## Crystals that contain sulfur: calculated effective electron mass and maximum zone-centre phonon frequency without LO shift

For 14 crystals that contain sulfur, the effective electron mass and maximum zone-centre phonon frequency without LO shift were calculated with PBEsol using VASP, and the results are collected in the table below.

```
crystal     structure  electron mass (mₑ)  max. phonon at Γ, no LO shift (cm⁻¹)
B2S3           P3_121                1.45                                 964.5
SiPbS4            I-4                0.59                                 527.1
Na2Be3S4        P-6m2                0.56                                 729.2
LaPS4             I-4                0.45                                 544.0
Cs2HgS2O6        R-3m                0.44                                 911.3
ZnBeS2          I-42d                0.39                                 569.4
ZnAgPS4           I-4                0.36                                 526.1
Ga2CS             R3m                0.31                                 621.3
CaLiAgS2        I-4m2                0.23                                 387.9
TaAu3S4         P-43m                0.22                                 378.9
Ba3GeS4         Pm-3m                0.21                                 212.6
MgZn3S4         I-42m                0.19                                 366.6
Ga2Au2TeS3         C2                0.16                                 337.7
ZnHgS2           P3m1                0.06                                 325.4
```

As a rule, though not in every case, the maximum zone-centre phonon frequency without LO shift is higher where the effective electron mass is larger. Compare SiPbS4 with Cs2HgS2O6: the former has the larger effective electron mass, at 0.59 mₑ against 0.44 mₑ, but its maximum zone-centre phonon frequency without LO shift of 527.1 cm⁻¹ is lower than the 911.3 cm⁻¹ of Cs2HgS2O6. Of the crystals listed, B2S3 has the largest effective electron mass (1.45 mₑ) and ZnHgS2 the smallest (0.06 mₑ).